Listed below are 7 crystals of the CdI2 type together with their Fermi velocity and density of states near the Fermi level. All values were calculated with PW91 using GPAW 26.7.0. The calculations were done on structures that had previously been relaxed with PBE.

| crystal | mean Fermi velocity (×10⁵ m/s) | DOS within 0.2 eV of the Fermi level (states/eV per atom) |
|---|---|---|
| AuPt2 | 4.0 | 1.205 |
| PtAs2 | 10.1 | 0.460 |
| In2Cu | 11.0 | 0.355 |
| Ga2Cu | 10.7 | 0.287 |
| PdPt2 | 3.4 | 1.884 |
| Al2Cu | 9.7 | 0.265 |
| Pt2Rh | 3.5 | 1.921 |

Fermi velocity and density of states near the Fermi level tend to run in opposite directions: where the Fermi velocity is higher, the density of states near the Fermi level is mostly lower. An exception is found for In2Cu and Al2Cu: the Fermi velocity of In2Cu is higher (11.0 ×10⁵ m/s against 9.7 ×10⁵ m/s), yet its density of states near the Fermi level is higher (0.355 states/eV per atom against 0.265 states/eV per atom).

For Pt2Rh, a density of states near the Fermi level of 1.921 states/eV per atom is calculated, which is the highest in the table. The lowest density of states near the Fermi level is that of Al2Cu, 0.265 states/eV per atom. A mean density of states near the Fermi level of 0.302 states/eV per atom is found for the 3 crystals that contain copper, compared with 1.367 states/eV per atom for the rest.